This table covers 12 single layers. The columns give ionisation energy and effective hole mass, calculated with LDA in SIESTA 5.4.2. The crystal structures were relaxed beforehand with r2SCAN+D3(BJ), a different method.

\begin{tabular}{lrr}
\hline
crystal & ionisation energy (eV) & hole mass (mₑ) \\
\hline
GaTeCl & 6.70 & 0.32 \\
W2Se3S & 5.63 & 0.45 \\
HfSeS & 5.98 & 0.18 \\
PtSn2S6 & 6.53 & 0.50 \\
InTe & 5.47 & 3.23 \\
Pt2Sn3S10 & 6.59 & 0.55 \\
ZrS2 & 6.51 & 0.24 \\
CrGeTe3 & 5.19 & 0.19 \\
In2Se3 & 5.66 & 0.41 \\
ZrHf4Se10 & 5.91 & 0.17 \\
In2TeSe & 5.80 & 3.83 \\
ZrHfTiS6 & 6.30 & 0.20 \\
\hline
\end{tabular}

In2TeSe has the largest effective hole mass in the table, 3.83 mₑ. The smallest effective hole mass belongs to ZrHf4Se10, with 0.17 mₑ. Here the effective hole mass says little about the ionisation energy. No clear trend is seen. For the 3 crystals that contain indium, the effective hole mass averages 2.49 mₑ. For the remaining crystals it averages 0.31 mₑ.